# Crystals of three elements, calculated density and bulk modulus

Below are the calculated density and bulk modulus of 9 crystals of three elements. All values were obtained with SevenNet-l3i5 in SevenNet.

```
crystal   structure  density (g/cm³)  bulk modulus (GPa)
Zn4Te3S        Pmm2            5.189                49.4
GeCO4           I-4            3.594                55.2
AuBiO3         Ama2            9.738                60.2
AlGa2As3      I-4m2            4.546                61.6
ErYCu2      Heusler            7.709                71.5
CuAg2Sb        Pmm2            9.013                74.4
Al2AsP          R3m            3.015                77.5
Rb2Zr2O5     P4/mmm            4.609                86.8
Mn6AlIn        Pm-3            7.819               128.0
```

No consistent relation between the bulk modulus and the density is apparent here. The highest density in the table belongs to AuBiO3, at 9.738 g/cm³. The lowest density belongs to Al2AsP, at 3.015 g/cm³.